This entry gives maximum atomic spin moment and band gap on the k-point mesh for 11 crystals that contain cobalt. The values come from r2SCAN calculations in VASP. Relaxation of the structures was done earlier, with PBE+U. Gaps under 0.1 eV are given as zero. Unlike the other columns, the mean atomic mass is derived from the formula.

```
crystal,structure,max. spin moment of an atom (μB),gap on the k-point mesh (eV),mean atomic mass (u)
KAlCoF6,Imma,2.8,1.79,26.6
Co2SO5,C2,2.7,1.24,28.7
CsLiCoF4,P2_1/c,2.7,2.52,39.3
CsZn3CoF9,P-6c2,2.8,1.80,39.9
CoAgAsO4,P2_1/c,2.7,0.84,43.7
Sr4Co2O7,Cmce,1.8,0.69,44.6
CoSbO3,Pnma,2.6,0.00,45.7
Sr3CoRhO6,C2/c,2.8,0.19,47.3
Sr4TaCoO8,Cmmm,0.0,1.57,51.3
Co2Hg2OF6,I4_1/amd,2.8,0.00,59.0
MgCoIr3O8,P6_3mc,2.6,0.00,60.6
```

A higher mean atomic mass mostly goes with a smaller band gap on the k-point mesh in this table. An example that breaks the trend is Sr4TaCoO8, whose mean atomic mass of 51.3 u is higher than the 44.6 u of Sr4Co2O7, but whose band gap on the k-point mesh of 1.57 eV is larger than the 0.69 eV of Sr4Co2O7.

CsLiCoF4 and KAlCoF6 also break the trend. CsLiCoF4 has the higher mean atomic mass (39.3 u against 26.6 u), but its band gap on the k-point mesh of 2.52 eV is larger than the 1.79 eV of KAlCoF6. Crystals that contain oxygen number 8. On average their band gap on the k-point mesh is 0.57 eV. For the remaining crystals it is 2.04 eV.